Results for crystals that contain indium: Young's modulus and volume per atom

The following table holds Young's modulus and volume per atom of 16 crystals that contain indium, as computed with PBEsol in VASP 6.6.1. The mean atomic mass follows from the formula of each crystal and is no output of the calculations.

| crystal | structure | mean atomic mass (u) | Young's modulus (GPa) | volume per atom (Å³) |
|---|---|---|---|---|
| ScAl2InN4 | P2/m | 33.72 | 360.7 | 10.083 |
| Hf3InN4 | Pm-3m | 88.29 | 310.7 | 11.780 |
| ScInN2 | I4_1/amd | 46.95 | 286.6 | 11.923 |
| ScIn3O6 | R3 | 48.54 | 176.5 | 12.498 |
| In4CN3 | Pm-3m | 64.16 | 236.0 | 12.802 |
| InAg5 | P-62m | 109.03 | 72.8 | 17.311 |
| In2Cu | antifluorite | 97.73 | 83.5 | 20.468 |
| AlGa2InP4 | I-42m | 50.64 | 113.3 | 21.396 |
| LuIn2Ge | P4/mmm | 119.31 | 80.0 | 21.582 |
| Ga3In2As2P3 | R3m | 68.16 | 97.3 | 23.214 |
| AlIn3P4 | I-42m | 61.92 | 90.9 | 24.009 |
| AlIn3P4 | Pmm2 | 61.92 | 90.6 | 24.014 |
| InCuSe2 | I-42d | 84.08 | 60.3 | 24.130 |
| AgInTe2 | P4/mmm | 119.47 | 68.0 | 26.177 |
| AlIn3Sb2P2 | Cmm2 | 84.61 | 68.3 | 28.317 |
| In2IBr | Amm2 | 109.11 | 25.1 | 32.630 |

ScAl2InN4 has the highest Young's modulus in the table, at 360.7 GPa, and In2IBr the lowest, at 25.1 GPa. We see a general tendency for a higher Young's modulus to go with a smaller volume per atom.

Compare Ga3In2As2P3 with InAg5: the Young's modulus of Ga3In2As2P3 is higher (97.3 GPa against 72.8 GPa), and still its volume per atom is larger, at 23.214 Å³ against 17.311 Å³. Likewise, the comparison of AlIn3P4 (I-42m) with In2Cu runs against the tendency. AlIn3P4 (I-42m) has the higher Young's modulus, 90.9 GPa compared with 83.5 GPa, but its volume per atom of 24.009 Å³ is larger than the 20.468 Å³ we compute for In2Cu. Mean Young's modulus: 298.5 GPa for the 4 crystals that contain nitrogen, 85.5 GPa for all others.